We ran SCAN calculations in GPAW for 8 crystals with the zinc-blende structure that contain carbon, and the table gives their density, lattice parameter a and band gap. Unlike the other columns, the mean atomic mass comes from the formula and was not calculated.

| crystal | density (g/cm³) | a (Å) | mean atomic mass (u) | band gap (eV) |
|---|---|---|---|---|
| WC | 12.88 | 4.657 | 98 | 0.000 |
| TaC | 11.64 | 4.793 | 96 | 0.000 |
| HfC | 10.08 | 5.006 | 95 | 0.555 |
| TiC | 3.80 | 4.712 | 30 | 0.684 |
| ZrC | 5.26 | 5.071 | 52 | 0.716 |
| SnC | 6.79 | 5.039 | 65 | 0.934 |
| SiC | 3.21 | 4.361 | 20 | 1.710 |
| GeC | 5.87 | 4.576 | 42 | 1.884 |

In most pairs, the crystal with the higher mean atomic mass also has the higher density. Compare ZrC with GeC. With 52 u, ZrC has a higher mean atomic mass than GeC (42 u), and still its density of 5.26 g/cm³ is lower than that of GeC, which is 5.87 g/cm³. ZrC is less dense than GeC even though its atoms are heavier. The reason is that they take up more room, 16.3 Å³ per atom against 12.0 Å³. The highest density in the table belongs to WC, at 12.88 g/cm³. At the other end is SiC, with 3.21 g/cm³. Replacing one element by its heavier group neighbours, as in SiC 3.21 g/cm³, GeC 5.87 g/cm³, SnC 6.79 g/cm³, increases the density each time.